We calculate the maximum atomic spin moment, density of states near the Fermi level and degree of spin polarisation near the Fermi level of 14 crystals that contain cobalt with PBE in FLEUR MaX-R8.1 and collect the values in the table below. A relaxation with PBEsol provides the crystal structures used here. The formula alone fixes the mean atomic mass, so it is not a calculated result.

| crystal | structure | max. spin moment of an atom (μB) | DOS within 0.2 eV of the Fermi level (states/eV per atom) | degree of spin polarisation (%) | mean atomic mass (u) |
|---|---|---|---|---|---|
| Co3Sn2 | R-3m | 0.5 | 1.11 | 49 | 82.84 |
| MnCoTe2 | P-3m1 | 3.3 | 0.74 | 7 | 92.27 |
| CoNiPdPt | Pm | 1.9 | 1.22 | 65 | 104.78 |
| Al3Co2 | R-3m | 0.6 | 0.67 | 21 | 39.76 |
| Mn2FeCo | Heusler | 2.3 | 0.93 | 77 | 56.16 |
| CoAg | CsCl type | 1.7 | 1.10 | 74 | 83.40 |
| AlCo2W | Heusler | 0.9 | 1.02 | 40 | 82.17 |
| MnCo3 | Cu3Au type | 2.2 | 1.36 | 37 | 57.93 |
| AlCo3 | Cu3Au type | 1.3 | 1.54 | 79 | 50.95 |
| CoCu2Pt2Rh | Pmm2 | 1.9 | 1.15 | 36 | 113.18 |
| Co3Ni3Ru2 | P4mm | 1.2 | 1.54 | 6 | 69.38 |
| AlCo | P3m1 | 1.3 | 0.89 | 44 | 42.96 |
| GaCoNiCu | F-43m | 0.8 | 1.20 | 56 | 62.72 |
| Co2NiAg | Pmm2 | 1.8 | 1.12 | 69 | 71.11 |

Sorting by the density of states near the Fermi level leaves the degree of spin polarisation near the Fermi level without any clear pattern.